We ran BLYP in SIESTA on 12 films with (100) faces. What came out is the minimum direct gap, ionisation energy and electron affinity you see in the table. We didn't relax the structures in this step. They'd been relaxed with PBE before.

```
crystal          crystal structure                     film  minimum direct gap (eV)  ionisation energy (eV)  electron affinity (eV)
ScAlGa2O6(100)                   –  12 Å, Sc at the surface                      3.4                     6.3                   2.907
Al2O3(100)                    C2/m                   11.6 Å                      4.6                     6.8                   2.273
TiSiO4(100)                   Cmmm                    6.3 Å                      3.3                     7.5                   4.423
Si5Ge(100)                   I-4m2          5.9 Å, H-capped                      1.7                     4.6                   2.928
Ga2InAsP2(100)                Imm2                    8.1 Å                      1.4                     4.7                   3.401
Ga3SbAs2(100)                I-4m2                    4.2 Å                      1.0                     4.5                   3.522
ScSnSe2I(100)                I-4m2                    4.5 Å                      1.6                     5.4                   3.764
Sc2GeTe3Se(100)               Imm2                    8.7 Å                      0.6                     4.3                   3.813
AlGa2InO6(100)                   –  12 Å, In at the surface                      2.3                     6.5                   4.162
AlGaO3(100)                      –  12 Å, Al at the surface                      3.0                     6.7                   3.655
As2Te3(100)                   C2/m                   13.9 Å                      0.7                     4.4                   3.840
Ga5Sb2As2P(100)               Imm2                    4.2 Å                      1.6                     4.7                   3.378
```

Now compare the minimum direct gap with the ionisation energy. A larger minimum direct gap mostly comes with a higher ionisation energy. The trend isn't perfect. Compare ScAlGa2O6(100) with AlGaO3(100). Minimum direct gap: 3.4 eV and 3.0 eV. Ionisation energy: 6.3 eV and 6.7 eV. So ScAlGa2O6(100) has the larger minimum direct gap, but its ionisation energy is lower. The ionisation energy runs from 4.3 eV for Sc2GeTe3Se(100) up to 7.5 eV for TiSiO4(100). Average the ionisation energy over the 5 crystals that contain oxygen. You get 6.8 eV. Over the rest, 4.7 eV.